VASP was used to compute the minimum direct gap and electron affinity of 10 films with (110) faces with PBE. The table collects the results. The crystal structures were relaxed beforehand with a different method, r2SCAN.

<table>
<tr><th>crystal</th><th>crystal structure</th><th>film</th><th>minimum direct gap (eV)</th><th>electron affinity (eV)</th></tr>
<tr><td>YN(110)</td><td>rock salt</td><td>10.3 Å</td><td>0.66</td><td>2.3</td></tr>
<tr><td>InAs(110)</td><td>zinc blende</td><td>6.4 Å</td><td>0.87</td><td>4.4</td></tr>
<tr><td>K2O(110)</td><td>antifluorite</td><td>11.2 Å</td><td>1.15</td><td>1.4</td></tr>
<tr><td>InN(110)</td><td>zinc blende</td><td>3.5 Å</td><td>1.17</td><td>4.2</td></tr>
<tr><td>TiO2(110)</td><td>P4_2/mnm</td><td>9.7 Å</td><td>1.42</td><td>5.9</td></tr>
<tr><td>SiO2(110)</td><td>C222_1</td><td>13.0 Å</td><td>1.80</td><td>4.5</td></tr>
<tr><td>AlCuS2(110)</td><td>I-42d</td><td>3.7 Å</td><td>2.87</td><td>3.2</td></tr>
<tr><td>Cs2NaInCl6(110)</td><td>Fm-3m</td><td>14.8 Å</td><td>2.90</td><td>3.9</td></tr>
<tr><td>ZrSiO4(110)</td><td>I4_1/amd</td><td>7.0 Å</td><td>4.27</td><td>3.6</td></tr>
<tr><td>LiCl(110)</td><td>rock salt</td><td>8.9 Å</td><td>5.03</td><td>1.6</td></tr>
</table>

At the top for electron affinity stands TiO2(110), with 5.9 eV. At the bottom stands K2O(110), with 1.4 eV. There is no obvious pattern between the electron affinity and the minimum direct gap in these data.